For 13 crystals that contain nitrogen, the Debye temperature, formation energy and elastic constant C33 were calculated with SevenNet-0 in SevenNet, and the results are collected below.

| crystal | elastic Debye temperature (K) | formation energy (eV/atom) | C33 (GPa) |
|---|---|---|---|
| Hf3Ge3N8 (R3) | 324.8 | −0.73 | 254.17 |
| SrCaNF (R3m) | 332.6 | −1.96 | 93.39 |
| TaW2N3 (P-6m2) | 377.4 | −0.47 | 848.24 |
| Ge3Sn3N8 (P-6) | 396.9 | 0.10 | 251.38 |
| Nb6CN2 (P-31m) | 406.2 | −0.71 | 331.47 |
| Nb6CN2 (P312) | 414.9 | −0.74 | 368.05 |
| ZrWN2 (P3m1) | 442.2 | −0.78 | 680.47 |
| ZrTiMoN3 (I4mm) | 470.8 | −1.17 | 344.18 |
| YScInN3 (P3m1) | 474.7 | −1.12 | 256.58 |
| Zr2HfN3 (I4/mmm) | 477.7 | −1.74 | 465.18 |
| AlGaInN3 (I4mm) | 504.0 | −0.28 | 213.36 |
| YScInN3 (I4mm) | 532.9 | −1.12 | 270.69 |
| Sc3InN4 (P4/mmm) | 642.9 | −1.40 | 326.50 |

Of the crystals in the table, TaW2N3 has the highest elastic constant C33, at 848.24 GPa, while SrCaNF has the lowest, at 93.39 GPa. Sorting the crystals by elastic constant C33 leaves their Debye temperature without any recognisable pattern. Although the elastic constant C33 of Nb6CN2 (P-31m) (331.47 GPa) is close to that of Sc3InN4 (326.50 GPa), their Debye temperatures differ clearly: 406.2 K against 642.9 K. The 3 crystals that contain zirconium have a mean elastic constant C33 of 496.61 GPa, against 321.38 GPa for the others.